Density of states near the Fermi level and work function of films with (101) faces

Using GPAW with local orbitals with PBE, the density of states near the Fermi level and work function were calculated for 6 films with (101) faces, and the results are collected in the table below.

```
crystal        crystal structure    film  DOS within 0.2 eV of the Fermi level (states/eV per atom)  work function (eV)
SiGePb4(101)              P4/mmm  16.6 Å                                                       0.48                3.55
BaMn2P2(101)              I4/mmm   7.3 Å                                                       0.81                3.87
NaBi(101)                 P4/mmm   8.5 Å                                                       0.38                3.61
SrRh2Ge2(101)             I4/mmm   7.9 Å                                                       0.69                4.29
PdPt(101)                 P4/mmm   6.8 Å                                                       2.19                5.49
CoSn2(101)                I4/mcm  10.4 Å                                                       0.80                4.16
```

On the whole, the density of states near the Fermi level tends to be higher where the work function is larger. SrRh2Ge2(101) departs from this tendency: its work function is larger than that of BaMn2P2(101) (4.29 eV against 3.87 eV), yet its density of states near the Fermi level is lower (0.69 states/eV per atom against 0.81 states/eV per atom). Of the crystals in the table, PdPt(101) has the highest density of states near the Fermi level, at 2.19 states/eV per atom, and NaBi(101) has the lowest density of states near the Fermi level, at 0.38 states/eV per atom.